Notes on crystals of space group P3m1 that contain nitrogen: mean nearest-neighbour distances

The table below covers 13 crystals of space group P3m1 that contain nitrogen. Its columns give the mean nearest-neighbour distances. None of these values was measured. They come from rVV10 calculations in the unnamed code. The column for mean atomic mass needs no calculation. The formula gives it directly.

```
crystal,mean nearest-neighbour distance (Å),mean atomic mass (u)
AlGaSbN,2.13,58.12
Al4Ga2Sb3N3,2.25,54.56
Al4B2Sb3N3,2.07,44.74
AlBSbN,2.03,43.39
Al3GaSbN3,2.04,39.31
ScAl2InN4,1.98,33.72
InB5SbN5,1.64,30.06
Al5GaAsN5,1.96,29.13
Ga3B5P2N6,1.75,25.58
Al5BAsN5,1.88,24.22
InB5PN5,1.70,22.49
GaB5PN5,1.65,18.73
Al3B5P2N6,1.72,17.56
```

Crystals with a larger mean nearest-neighbour distance tend to have a higher mean atomic mass as well. Take Al5BAsN5 and InB5SbN5. The mean nearest-neighbour distance of Al5BAsN5 is larger, 1.88 Å against 1.64 Å. But its mean atomic mass is lower, 24.22 u against 30.06 u. Of all crystals here, Al4Ga2Sb3N3 has the largest mean nearest-neighbour distance: 2.25 Å. InB5SbN5 has the smallest mean nearest-neighbour distance: 1.64 Å.